### Density of states near the Fermi level and change in volume per atom across boron-doped crystals that contain carbon

For 16 boron-doped crystals that contain carbon, we calculated the density of states near the Fermi level and change in volume per atom with r2SCAN in VASP 6.6.1, and the results are gathered in the table below.

| crystal | crystal structure | defect | DOS within 0.4 eV of the Fermi level (states/eV per atom) | change in volume (%) |
|---|---|---|---|---|
| Ti8CN3 | P-4m2 | B-doped, cell of 24 atoms | 0.56 | 1.7 |
| ZrHfAl4C5 | R3m | B-doped, cell of 33 atoms | 0.20 | 1.4 |
| ZrTi2CN2 | I4mm | B-doped, cell of 30 atoms | 0.32 | 1.4 |
| Zr2HfCN2 | P-3m1 | B-doped, cell of 24 atoms | 0.26 | 1.0 |
| ZrTiCN | R3m | B-doped, cell of 28 atoms | 0.28 | 0.8 |
| Hf2SiC | Imm2 | B-doped, cell of 32 atoms | 0.63 | 0.8 |
| TaNb5C6 | R32 | B-doped, cell of 24 atoms | 0.40 | 0.8 |
| Hf6C5 | C2/m | B-doped, cell of 33 atoms | 0.21 | 0.7 |
| Zr2CS | P6_3/mmc | B-doped, cell of 32 atoms | 0.20 | 0.7 |
| SiC | Pm | B-doped, cell of 24 atoms | 0.03 | 0.7 |
| Zr3NbC4 | R-3m | B-doped, cell of 32 atoms | 0.23 | 0.6 |
| Zr3CN2 | P-6m2 | B-doped, cell of 36 atoms | 0.25 | 0.6 |
| TaSi4C5 | P3m1 | B-doped, cell of 40 atoms | 0.17 | 0.6 |
| Hf2Ta2NbC5 | C2/m | B-doped, cell of 30 atoms | 0.27 | 0.6 |
| VC | rock salt | B-doped, cell of 32 atoms | 0.53 | 0.5 |
| V2CN | P4/mmm | B-doped, cell of 32 atoms | 0.65 | 0.5 |

The highest density of states near the Fermi level in the table belongs to B-doped V2CN (0.65 states/eV per atom). The lowest density of states near the Fermi level belongs to B-doped SiC (0.03 states/eV per atom). The change in volume per atom does not follow the density of states near the Fermi level in any clear way across this table.